# Calculated ionisation energy and band gap for films with (010) faces that contain oxygen

Here we have 8 films with (010) faces that contain oxygen, and the table gives their ionisation energy and band gap as we calculate them with PBE in SIESTA. The geometry comes from another method: we relax each crystal structure with PBEsol before computing anything else.

```
crystal          crystal structure    film  ionisation energy (eV)  band gap (eV)
HfO2(010)                   P2_1/c   7.8 Å                     3.5           2.23
La3YO6(010)                     Cm   3.9 Å                     4.0           3.29
AlIn2Cu3O6(010)               C2/m  14.2 Å                     4.1           0.41
Zn3CdO4(010)                    Cm   6.6 Å                     5.9           1.33
Au2O3(010)                    Fdd2  12.8 Å                     6.3           0.21
Li2TaNbO6(010)                Amm2   9.8 Å                     7.4           3.02
Ga2SiGeO7(010)                  Cm   8.2 Å                     7.6           2.83
SiGeO4(010)                   Cmmm  12.3 Å                     7.8           2.27
```

We find no clear link between ionisation energy and band gap across this table. If we scan the band gap column, La3YO6(010) comes out on top and Au2O3(010) ends up at the bottom.